# Table of shear modulus and extinction coefficient at 193 nm for crystals of three elements

The table covers 12 crystals of three elements. For each one it lists the shear modulus and extinction coefficient at 193 nm, as calculated in VASP 6.6.1 with r2SCAN.

| crystal | shear modulus (GPa) | extinction coefficient at 193 nm |
|---|---|---|
| AgGaS2 (I-42d) | 20 | 1.54 |
| CsCdF3 (cubic perovskite) | 29 | 0.18 |
| Al6AsN5 (P31m) | 105 | 1.11 |
| MoPbO3 (cubic perovskite) | 53 | 1.34 |
| CsPbI3 (Cmcm) | 6 | 0.63 |
| NbPbO3 (cubic perovskite) | 42 | 1.44 |
| Zr3HfO8 (I-42m) | 70 | 0.98 |
| GdGaO3 (cubic perovskite) | 117 | 1.07 |
| SnPbO3 (cubic perovskite) | 95 | 1.84 |
| LaAlO3 (R-3c) | 86 | 0.97 |
| CuAsN2 (I-42d) | 73 | 1.41 |
| MgSiAs2 (I-42d) | 33 | 2.45 |

Knowing the extinction coefficient at 193 nm of a crystal here tells you little about its shear modulus. The highest extinction coefficient at 193 nm in the table belongs to MgSiAs2, at 2.45, and the lowest to CsCdF3, at 0.18.